**Mean nearest-neighbour distance and density in crystals that contain hafnium**

This entry lists 20 crystals that contain hafnium together with their mean nearest-neighbour distance and density, which I obtained from PBEsol calculations in SIESTA. I did not calculate the mean atomic mass. It comes from the chemical formula alone.

```
crystal             mean nearest-neighbour distance (Å)  density (g/cm³)  mean atomic mass (u)
HfZnBi (P4/mmm)                                   3.031           11.431                150.95
HfSe (NiAs type)                                  2.714           11.370                128.73
HfTiSi2 (Cmmm)                                    2.634            7.478                 70.63
ZrHfC2 (P4/mmm)                                   2.322            9.735                 73.43
Hf2CN (R-3m)                                      2.278           13.360                 95.75
Ba2ZrHfO6 (P4/mmm)                                2.255            7.311                 64.04
Zr2HfTiNbN5 (Imm2)                                2.195            8.585                 57.17
ZrHfTi2NbN5 (Imm2)                                2.171            8.278                 52.84
HfTiN2 (Pmmn)                                     2.168           10.102                 63.59
HfTi2CN2 (Imm2)                                   2.139            8.387                 52.37
ZrHfO4 (Cmmm)                                     2.082            7.357                 55.62
Zr3HfO8 (Pmm2)                                    2.077            7.235                 48.35
ZrHf2NbO8 (Pmm2)                                  2.065            8.546                 55.76
Hf3WO8 (C2/m)                                     2.034            9.664                 70.61
HfSiC2 (Pmc2_1)                                   1.953            7.593                 57.65
HfGe3O8 (C2/m)                                    1.929            7.002                 43.70
Hf3SiO8 (R-3)                                     1.902            9.329                 57.63
Hf2WSiO8 (R3m)                                    1.782            3.769                 58.07
HfSi2SnO8 (I-4m2)                                 1.719            6.154                 40.11
HfSiGeO6 (P2)                                     1.706            3.834                 41.69
```

Hf2CN has the highest density in the table, 13.360 g/cm³, and Hf2WSiO8 the lowest, 3.769 g/cm³. As a rule, a higher mean atomic mass goes with a higher density in this table. Compare Hf2WSiO8 with HfTi2CN2: the first has the higher mean atomic mass (58.07 u against 52.37 u) and still the lower density (3.769 g/cm³ against 8.387 g/cm³). I find Hf2WSiO8 less dense than HfTi2CN2 even though its atoms are heavier. This comes from the volume per atom, which is 25.584 Å³ for Hf2WSiO8 and 10.370 Å³ for HfTi2CN2. A further exception appears when I compare HfTiSi2 with Hf3SiO8. HfTiSi2 has the higher mean atomic mass of the two, 70.63 u against 57.63 u, yet the density of HfTiSi2 is lower, with 7.478 g/cm³ against 9.329 g/cm³ for Hf3SiO8. The lower density of HfTiSi2 compared with Hf3SiO8 is explained by the room its atoms take up, 15.685 Å³ per atom against 10.258 Å³. That more than makes up for their greater mass.